The change in volume per atom and distance to the site's neighbours of 11 arsenic-doped crystals in this table come from PBEsol calculations in the unnamed code.

```
crystal        crystal structure                                                                defect  change in volume (%)  mean distance to neighbours (Å)
ThCoSi3                     I4mm                                            As-doped, cell of 25 atoms                   0.8                           2.2943
Al3Ga2InN6                    Pm                                            As-doped, cell of 24 atoms                   6.5                           2.2992
CdCu2SnTe2Se2               Fmm2                                            As-doped, cell of 32 atoms                  -1.5                           2.4567
HfNb3O6                      R-3                                            As-doped, cell of 40 atoms                   2.1                           2.4970
HgTe                 zinc blende                                            As-doped, cell of 32 atoms                  -1.7                           2.5649
AlP                    NiAs type  As-doped, −0.5% biaxial strain in the (0001) plane, cell of 72 atoms                   0.2                           2.5706
CdTe                      P3_121                                            As-doped, cell of 24 atoms                  -2.0                           2.5916
WSi2                      P6_222                                            As-doped, cell of 27 atoms                   1.1                           2.6542
W5Si6Ge4                      Cm                                            As-doped, cell of 30 atoms                   0.2                           2.6681
Na2In3AgS6                  C2/m                                            As-doped, cell of 36 atoms                   0.9                           2.7711
ThS2                        Pnma                                            As-doped, cell of 24 atoms                   0.7                           3.1689
```

Change in volume per atom ranges from -2.0 % for As-doped CdTe to 6.5 % for As-doped Al3Ga2InN6. In this table the change in volume per atom and the distance to the site's neighbours show no clear relation. 3 crystals here contain tellurium. Their change in volume per atom averages -1.7 %, against 1.6 % for the others.